**A table of maximum zone-centre phonon frequency without LO shift, Debye temperature, Young's modulus and volume per atom for crystals that contain copper**

Using UPET 0.3.1 with PET-MAD-S 1.6, we calculated the maximum zone-centre phonon frequency without LO shift, Debye temperature, Young's modulus and volume per atom of 17 crystals that contain copper. The results are tabulated here.

| crystal | structure | max. phonon at Γ, no LO shift (cm⁻¹) | elastic Debye temperature (K) | Young's modulus (GPa) | volume per atom (Å³) |
|---|---|---|---|---|---|
| InCu2Au2Sn | I4mm | 174 | 179.44 | 63 | 17.950 |
| CuGePF | P4/mmm | 437 | 391.79 | 113 | 14.859 |
| Cu2PdO4 | I4_1/a | 643 | 425.28 | 140 | 10.305 |
| InCuO2 | P6_3/mmc | 713 | 336.79 | 101 | 13.646 |
| CuSiP2 | I-42d | 446 | 346.75 | 72 | 17.672 |
| CuAu2Sn3 | C2/m | 204 | 185.81 | 68 | 21.517 |
| Cu2PtO4 | I4_1/a | 647 | 353.05 | 124 | 10.719 |
| Cu3AuSn4 | C2/m | 221 | 217.05 | 75 | 19.758 |
| Cu5TeS4 | Cm | 346 | 244.74 | 53 | 18.521 |
| ZnCu2PbS4 | Ama2 | 312 | 237.90 | 54 | 20.475 |
| CuInS2 | Pmn2_1 | 355 | 260.71 | 59 | 21.286 |
| Cu2GeSe2S | Imm2 | 299 | 277.06 | 72 | 20.487 |
| MgCu2SeS2 | I-4m2 | 349 | 256.23 | 48 | 19.955 |
| In4Cu | Ccce | 182 | 159.26 | 37 | 23.185 |
| CuAsS2 | Pnma | 375 | 272.40 | 52 | 19.837 |
| GaCuSeS | P-4 | 338 | 304.93 | 82 | 20.192 |
| NbCu5 | P6_322 | 247 | 342.88 | 138 | 12.723 |

A higher maximum zone-centre phonon frequency without LO shift mostly goes with a higher Debye temperature, though not in every case. Compared with NbCu5, CuInS2 has a higher maximum zone-centre phonon frequency without LO shift (355 cm⁻¹ versus 247 cm⁻¹) and yet a lower Debye temperature (260.71 K versus 342.88 K). Maximum zone-centre phonon frequencies without LO shift range from 174 cm⁻¹ for InCu2Au2Sn to 713 cm⁻¹ for InCuO2.